For 8 crystals that contain hydrogen, the table reports the electronic permittivity and density as calculated with PBEsol in the unnamed code.

```
crystal            electronic relative permittivity  density (g/cm³)
BaH2 (Pnma)                                   4.590            4.398
Li2PtH6 (Fm-3m)                               4.422            4.955
Cs2LiGaH6 (P-3m1)                             4.011            3.776
YHO2 (Pmn2_1)                                 3.710            4.489
CsRbH2 (P4/mmm)                               3.128            3.197
NaLiH4N2 (Fdd2)                               2.803            1.406
NaH2N (Fddd)                                  2.631            1.438
Cs2AsPH4O8 (Pm)                               2.530            3.472
```

No crystal here exceeds Li2PtH6 in density (4.955 g/cm³), and none falls below NaLiH4N2 (1.406 g/cm³). The density and the electronic permittivity mostly rise together: a higher density usually comes with a higher electronic permittivity. Cs2AsPH4O8 runs against this trend. Its density is higher than that of NaLiH4N2 (3.472 g/cm³ against 1.406 g/cm³), yet its electronic permittivity is lower (2.530 against 2.803).